The table below lists the mean nearest-neighbour distance and density of 6 crystals of space group P6_3mc, calculated with bond-order in LAMMPS 22 Jul 2025. The column of mean atomic mass derives from the chemical formula rather than from the calculations.

```
crystal	mean nearest-neighbour distance (Å)	mean atomic mass (u)	density (g/cm³)
Cd3Te2Se	2.7059	111.90	5.85
ZnTe	2.6106	96.49	5.85
Cd3TeSe2	2.6415	103.80	5.83
Zn3CdTe4	2.6397	102.37	5.87
Cd4TeSe3	2.6425	101.77	5.81
Cd4Te3Se	2.6940	113.93	5.85
```

At 5.87 g/cm³, the density of Zn3CdTe4 is the highest in the table, while Cd4TeSe3 has the lowest, 5.81 g/cm³. Between density and mean nearest-neighbour distance, the table shows no evident trend.